This table holds calculated values of the density of states near the Fermi level and bulk modulus for 13 crystals of two elements. All calculations used PBE and were run in VASP.

```
crystal,structure,DOS within 0.2 eV of the Fermi level (states/eV per atom),bulk modulus (GPa)
InBi,P4/nmm,0.3,31
NbN,wurtzite,0.3,226
Cu3Ge,Cu3Au type,0.3,124
LiPd,CsCl type,0.3,74
CoSi2,I4/mmm,0.4,171
WP,WC type,0.4,241
GaSb,Immm,0.4,53
Hg2Sn,antifluorite,0.4,33
Li3In,Cu3Au type,0.4,24
SrAl2,cubic Laves,0.5,48
Mg7V,Fm-3m,0.8,40
AgMo3,Pm-3n,0.8,223
Ti7Nb,Im-3m,2.2,114
```

WP has the highest bulk modulus in the table, 241 GPa, and Li3In the lowest, 24 GPa. Sorting by the bulk modulus does not put the density of states near the Fermi level in any recognisable order here.